# Electron affinity and ionisation energy of films that contain silicon

Calculated values of the electron affinity and ionisation energy are reported for 18 films that contain silicon. All calculations were performed with VASP at the PBEsol level.

| crystal | crystal structure | film | electron affinity (eV) | ionisation energy (eV) |
|---|---|---|---|---|
| Zr3Si3S4O8(001) | – | 8 Å, S at the surface | 4.75 | 5.954 |
| LiInSi2O6(001) | C2/c | 5.1 Å | 4.73 | 6.053 |
| CdSiTeC(11-20) | P3m1 | 5.8 Å | 4.52 | 4.549 |
| Si5Ge4C(11-20) | R3m | 3.8 Å | 4.50 | 5.073 |
| Si2GeC(11-20) | P3m1 | 7.0 Å | 4.43 | 4.721 |
| SnGeSiC(11-20) | R3m | 7.5 Å | 4.42 | 4.544 |
| MgSiAs2(110) | I-42d | 4.2 Å | 4.27 | 5.386 |
| Si2C(110) | Imma | 5.1 Å | 4.21 | 4.267 |
| Si2CSO(010) | Cc | 12.3 Å | 4.11 | 6.099 |
| SiGe3(010) | Imm2 | 19.6 Å, H-capped | 4.04 | 4.186 |
| Zn2SiO4(010) | Pbam | 9.4 Å | 3.67 | 5.686 |
| Si2Ge(110) | C2/m | 11.1 Å, H-capped | 3.64 | 4.748 |
| Si3Sn(11-20) | R3m | 8.1 Å, H-capped | 3.57 | 4.646 |
| Si3Ge(110) | Cmcm | 6.3 Å, H-capped | 3.51 | 4.795 |
| Si2Ge2SbN3O2(100) | – | 10 Å, Sb at the surface | 3.45 | 4.534 |
| NaScSi2O6(001) | C2/c | 5.1 Å | 3.16 | 5.923 |
| Si2N2O(110) | Cmc2_1 | 18.8 Å | 3.00 | 6.766 |
| Si6Sb2N4O3(010) | – | 8 Å, Sb at the surface | 2.83 | 4.185 |

A clear connection between ionisation energy and electron affinity cannot be established from these data. With 6.766 eV, the ionisation energy of Si2N2O(110) is the highest in the set. The lowest ionisation energy, 4.185 eV, is calculated for Si6Sb2N4O3(010).